# Computed minimum direct gaps of crystals that contain germanium

The minimum direct gaps given here for 7 crystals that contain germanium were obtained by calculation, using HSE06 as implemented in VASP 6.6.1. The geometries were not relaxed with the method used for the values here, but with PBE. The mean atomic mass needs no calculation. It is given by the formula of each crystal.

```
crystal,structure,minimum direct gap (eV),mean atomic mass (u)
Mg2SiGeO6,R3,6.3,24.5
TiGeO3,P4mm,4.0,33.7
Zr2GeO6,C2,6.2,39.0
Si2Ge,Cm,1.1,42.9
GeSn2N4,P2_1/m,1.6,52.3
Ti3Pt3SiGe2,P3m1,2.2,100.2
GeSn2Te2Se,P3m1,0.6,107.4
```

In most cases, a crystal whose mean atomic mass is higher has a minimum direct gap that is smaller, although there are exceptions. Compare Ti3Pt3SiGe2 with Si2Ge. Although Ti3Pt3SiGe2 has the higher mean atomic mass (100.2 u, against 42.9 u for Si2Ge), its minimum direct gap of 2.2 eV is larger than the 1.1 eV of Si2Ge. Of all crystals in the table, Mg2SiGeO6 has the largest minimum direct gap (6.3 eV) and GeSn2Te2Se the smallest (0.6 eV).